Calculated densities of states near the Fermi level for crystals that contain tantalum

The table lists densities of states near the Fermi level for 16 crystals that contain tantalum, calculated at the PBE+SOC level with FLEUR MaX-R8.1. Structures used here come from an earlier relaxation with PBEsol. Mean atomic masses are taken from the formulas, not from the calculations.

```
crystal      structure  DOS within 0.2 eV of the Fermi level (states/eV per atom)  mean atomic mass (u)
Ta5VC4           P-3m1                                                      0.616                   100
TaNb2C3          P-3m1                                                      0.323                    67
Hf2TaC3          P-3m1                                                      0.236                    96
TiTaAl2           Pmmm                                                      0.627                    71
TaAl             P-3m1                                                      0.605                   104
Ti2TaC3          P-3m1                                                      0.258                    52
TaGa3           I4/mmm                                                      0.181                    98
TaMoC2           P-3m1                                                      0.583                    75
TaIr3       Cu3Au type                                                      0.376                   189
Ti2TaPdSi4        Pmmm                                                      0.693                    62
TaMo3           P4/mmm                                                      0.500                   117
TaPtSi2         P4/mmm                                                      0.508                   108
TaAl3           I4/mmm                                                      0.149                    65
TaNbC2           P-3m1                                                      0.443                    74
Ti2TaPtSi4        Pmmm                                                      0.744                    73
TaN          rock salt                                                      0.407                    97
```

The table gives no sign of a systematic relation between mean atomic mass and density of states near the Fermi level.